In the table that follows, 7 crystals of three elements are listed together with their Fermi velocity and density of states near the Fermi level, as calculated with r2SCAN in the unnamed code. The geometries had been obtained in advance by relaxation with PBEsol. The column of mean atomic masses is derived from the formulae and does not depend on the calculations.

| crystal | structure | mean Fermi velocity (×10⁵ m/s) | mean atomic mass (u) | DOS within 0.2 eV of the Fermi level (states/eV per atom) |
|---|---|---|---|---|
| NbCrN2 | R-3m | 4.51 | 43.2 | 0.479 |
| Zn2NiPt | Pmmm | 8.35 | 96.1 | 0.245 |
| CoNiCu | I4mm | 3.94 | 60.4 | 0.679 |
| Zr2CN | P4/mmm | 8.62 | 52.1 | 0.232 |
| ZrAlCd2 | Heusler | 4.35 | 85.8 | 0.805 |
| ZnSnTe2 | Cm | 7.66 | 109.8 | 0.213 |
| MnGaCo2 | Heusler | 2.30 | 60.6 | 0.609 |

The values of the density of states near the Fermi level extend from 0.213 states/eV per atom, obtained for ZnSnTe2, up to 0.805 states/eV per atom, obtained for ZrAlCd2. Crystals with a higher density of states near the Fermi level tend to have a lower Fermi velocity. The tendency does not hold for ZrAlCd2 and MnGaCo2. Here ZrAlCd2 has the higher density of states near the Fermi level (0.805 states/eV per atom, against 0.609 states/eV per atom for MnGaCo2), but its Fermi velocity, 4.35 ×10⁵ m/s, is higher than the 2.30 ×10⁵ m/s found for MnGaCo2.